# Point defects in crystals that contain germanium: maximum atomic spin moment and maximum gap near the Fermi level

Calculations with PBE+D3, run in SIESTA, supplied the maximum atomic spin moment and maximum gap near the Fermi level of the 9 point defects in crystals that contain germanium collected in the table below. Before these calculations, the crystal structures had been relaxed with a different method, PBEsol.

```
crystal    crystal structure                                               defect  max. spin moment of an atom (μB)  max. gap near the Fermi level (eV)
GeO2                P4_12_12                                               25% Ga                              0.22                                 3.2
SiGeO4                C222_1                           Bi-doped, cell of 24 atoms                              0.28                                 3.2
Mg2SiGeN4                 Pc                           In-doped, cell of 32 atoms                              0.15                                 3.1
SiGe2SnO8               Immm                         Ge vacancy, cell of 35 atoms                              0.57                                 1.6
SiGe5N8                  I-4           Ge vacancy (site 1 of 2), cell of 27 atoms                              0.71                                 1.3
GeSn3O8                   P2                           Ga-doped, cell of 24 atoms                              0.17                                 1.2
Si3Ge3N8                  R3  N vacancy (next to 1 Ge and 2 Si), cell of 27 atoms                              0.36                                 1.0
Ge3N4                  I-43d                          N vacancy, cell of 27 atoms                              0.15                                 0.9
Si5GeN8                 R-3m                     N interstitial, cell of 29 atoms                              0.61                                 0.4
```

No consistent relation between the maximum gap near the Fermi level and the maximum atomic spin moment emerges from these values. Taken as a group, the 4 crystals that contain oxygen reach an average maximum gap near the Fermi level of 2.3 eV, whereas the rest average 1.3 eV.